## Results for point defects in crystals that contain oxygen: maximum gap near the Fermi level and distance to the site's neighbours

For 7 point defects in crystals that contain oxygen, the maximum gap near the Fermi level and distance to the site's neighbours were calculated with PBE using VASP 6.6.1, and the results are gathered in the following table.

| crystal | crystal structure | defect | max. gap near the Fermi level (eV) | mean distance to neighbours (Å) |
|---|---|---|---|---|
| MgZnGeO4 | C2/m | 4.17% N | 1.61 | 1.79 |
| GeO2 | P4_2/mnm | Bi-doped, cell of 24 atoms | 0.32 | 2.15 |
| NaLiNb2O6 | R3 | Ta-doped, cell of 40 atoms | 3.23 | 1.92 |
| SiSn3O8 | Cmmm | F-doped, cell of 24 atoms | 0.52 | 2.20 |
| Mg2Zn3O5 | C2/m | Cl-doped, cell of 30 atoms | 1.44 | 2.44 |
| SrTiO3 | P4mm | Pb-doped, cell of 30 atoms | 1.99 | 2.84 |
| Si3SnO8 | C2/m | 6.25% N | 1.74 | 1.91 |

In this table, the distance to the site's neighbours and the maximum gap near the Fermi level do not appear to be related in any clear way. The largest maximum gap near the Fermi level in the table is found for Ta-doped NaLiNb2O6, namely 3.23 eV, and the smallest for Bi-doped GeO2, namely 0.32 eV.